The table below lists the minimum optical phonon frequency and density of 8 crystals that contain gold, as calculated with r2SCAN in VASP.

\begin{tabular}{lrrr}
\hline
crystal & structure & min. optical phonon at Γ (cm⁻¹) & density (g/cm³) \\
\hline
InAu3 & Fm-3m & 76 & 15.8 \\
InAu2 & I4/mmm & 73 & 14.5 \\
YAu2 & I4/mmm & 72 & 12.8 \\
LaAuPb & P6\_3mc & 53 & 11.0 \\
AuCl & wurtzite & -76 & 8.5 \\
Au3AsS3 & R3m & -81 & 8.2 \\
AlAuTe2 & P-3m1 & 48 & 8.1 \\
Ba2AuAs & Heusler & 57 & 7.1 \\
\hline
\end{tabular}

A tendency is apparent: where the minimum optical phonon frequency is higher, the density is usually higher as well. One exception is Ba2AuAs, compared with AuCl. Although the minimum optical phonon frequency of Ba2AuAs is higher (57 cm⁻¹ against −76 cm⁻¹), its density (7.1 g/cm³) is lower than that of AuCl (8.5 g/cm³). The highest density in the table belongs to InAu3 (15.8 g/cm³). The lowest belongs to Ba2AuAs (7.1 g/cm³). Where a frequency in this table is negative, it represents an imaginary mode. A structure with such a mode is not stable in this form.